Tabulated electron affinity, band gap and ionisation energy of films with (100) faces

For 7 films with (100) faces, the electron affinity, band gap and ionisation energy were calculated with PBEsol in Quantum ESPRESSO 7.5. The results are given in the following table.

```
crystal            crystal structure    film  electron affinity (eV)  band gap (eV)  ionisation energy (eV)
Ba2CaB2O6(100)                  C2/m   4.2 Å                     1.4          2.283                   3.695
Cd2Hg3Te3Se2(100)               Imm2   9.0 Å                     4.4          0.712                   5.077
ZnCdHgTe3(100)                  Imm2   4.5 Å                     3.6          1.560                   5.143
Sr2LiReO6(100)                  I4/m   8.3 Å                     4.9          0.575                   5.446
BaCaZr2O6(100)                  Imm2  11.7 Å                     1.7          3.837                   5.527
PbBrF(100)                    P4/nmm   6.2 Å                     3.3          2.551                   5.878
MgZn4O5(100)                     I-4   7.2 Å                     4.7          1.319                   6.013
```

In general, crystals with a larger electron affinity have a smaller band gap, although the relation is not strict. This does not hold for BaCaZr2O6(100) and Ba2CaB2O6(100). The electron affinity is 1.7 eV for BaCaZr2O6(100) and 1.4 eV for Ba2CaB2O6(100), whereas the band gap is 3.837 eV for BaCaZr2O6(100) and 2.283 eV for Ba2CaB2O6(100), so that the band gap of BaCaZr2O6(100) is larger. The band gap ranges from 0.575 eV for Sr2LiReO6(100) to 3.837 eV for BaCaZr2O6(100).